Density and volume per atom, crystals that contain germanium

Calculated density and volume per atom for 15 crystals that contain germanium. Method PBE, program VASP. The mean atomic mass needs no calculation and is given from the formula.

```
crystal    structure  mean atomic mass (u)  density (g/cm³)  volume per atom (Å³)
LiGeN           I4mm                  31.2              2.8                 18.64
Si3Ge           Pmm2                  39.2              3.1                 21.16
K2Ge          P6/mmm                  50.3              2.5                 33.67
Ti4Ge          P-3m1                  52.8              5.1                 17.17
BeGe3     Cu3Au type                  56.7              5.5                 16.99
GaGe       CsCl type                  71.2              6.2                 19.11
Ge2As           R-3m                  73.4              6.3                 19.48
GeAs5         P4/mmm                  74.5              5.4                 23.09
GeBr4           R-3m                  78.4              3.5                 37.41
CdGeAs2          R3m                  83.7              5.1                 27.06
Ge3Te2S         Cmmm                  84.2              4.6                 30.65
ZrPd3Ge2       P-3m1                  92.6              9.3                 16.49
TaRuGe3       P4/mmm                 100.0              8.9                 18.63
In2Ge      CdI2 type                 100.8              6.7                 25.00
OsGe3          Pm-3n                 102.0             10.4                 16.36
```

- The highest density belongs to OsGe3 (10.4 g/cm³) and the lowest to K2Ge (2.5 g/cm³).
- Crystals with a higher mean atomic mass mostly have a higher density as well.
- Ge3Te2S and GaGe go against the trend. Mean atomic mass: 84.2 u and 71.2 u. Density: 4.6 g/cm³ and 6.2 g/cm³, so the density of Ge3Te2S is lower.
- Ge3Te2S is the less dense of the two even though its atoms are heavier. The reason is space: the volume per atom is 30.65 Å³ for Ge3Te2S, against 19.11 Å³ for GaGe.
- In2Ge and OsGe3: nearly equal mean atomic mass (100.8 u, 102.0 u), clearly different density (6.7 g/cm³, 10.4 g/cm³).